**Results for crystals that contain tellurium: minimum direct gaps**

Below, the minimum direct gaps are listed for 17 crystals that contain tellurium. These values were obtained from calculations with r2SCAN in VASP 6.6.1. Structural relaxation had been carried out beforehand with PBEsol. The mean atomic mass is listed for reference. It follows from the formula and is not a result of the calculations.

\begin{tabular}{lrrr}
\hline
crystal & structure & minimum direct gap (eV) & mean atomic mass (u) \\
\hline
Bi2TeO6 & R-3 & 3.2 & 71.3 \\
Li12MoTeN8 & P-4m2 & 3.1 & 19.0 \\
Mg3TeSeS & Imm2 & 2.7 & 51.9 \\
MgCdTe2 & I-42d & 2.2 & 98.0 \\
Zn6Te5Se & C2 & 1.8 & 92.4 \\
BaBeTe2 & P3m1 & 1.5 & 100.4 \\
ZnCdTeSe & R3m & 1.2 & 96.1 \\
Pb6TeS5 & P3m1 & 1.0 & 127.6 \\
Pb5Te4S & I4/mmm & 0.6 & 157.8 \\
LiAuTe4 & P2/c & 0.6 & 119.1 \\
AgInTe2 & I-42d & 0.6 & 119.5 \\
Ge2TeSe & R3m & 0.5 & 88.0 \\
NaAg2SbTe4 & I-42m & 0.5 & 108.9 \\
GeSnTeSe & R3m & 0.3 & 99.5 \\
ZnPbTe2 & I4/mcm & 0.3 & 131.9 \\
Te2Se & C2 & 0.2 & 111.4 \\
SnPb2TeSe2 & Imm2 & 0.2 & 136.4 \\
\hline
\end{tabular}

The mean atomic mass and the minimum direct gap broadly run in opposite directions: the crystals with a higher mean atomic mass mostly have a smaller minimum direct gap. An exception is seen with Pb6TeS5 and GeSnTeSe: Pb6TeS5 has the higher mean atomic mass (127.6 u against 99.5 u), yet its minimum direct gap (1.0 eV) is larger than that of GeSnTeSe (0.3 eV).